**Calculated work function, surface energy and mean nearest-neighbour distance of films with (010) faces**

Below are work function, surface energy and mean nearest-neighbour distance of 10 films with (010) faces, all computed with PBE in the unnamed code.

```
crystal,crystal structure,film,work function (eV),surface energy (J/m²),mean nearest-neighbour distance (Å)
PtSi2SnC2(010),Imm2,4.8 Å,4.9,1.59,1.977
Ni3RuN(010),C2/m,5.9 Å,4.8,1.93,1.834
Ru2SbP(010),Pmn2_1,6.5 Å,4.3,1.35,2.446
In2Ni3Sb2(010),Cm,4.1 Å,4.2,0.87,2.529
TiTaAl4(010),Amm2,3.9 Å,4.2,1.82,2.752
ZrHfSi2(010),Pmc2_1,5.3 Å,4.0,2.26,2.568
Zr3RuW2Si3(010),Amm2,6.1 Å,3.9,2.57,2.575
Na2Au2GePb(010),Cm,9.3 Å,3.7,0.48,2.763
Zr3TiN2(010),Amm2,3.8 Å,3.5,2.11,2.150
HfTi2(010),C2/m,9.2 Å,3.3,1.82,2.814
```

Crystals with a larger mean nearest-neighbour distance mostly have a smaller work function. Compare TiTaAl4(010) with Zr3TiN2(010). With 2.752 Å, TiTaAl4(010) has the larger mean nearest-neighbour distance (against 2.150 Å), yet its work function of 4.2 eV is larger than the 3.5 eV of Zr3TiN2(010).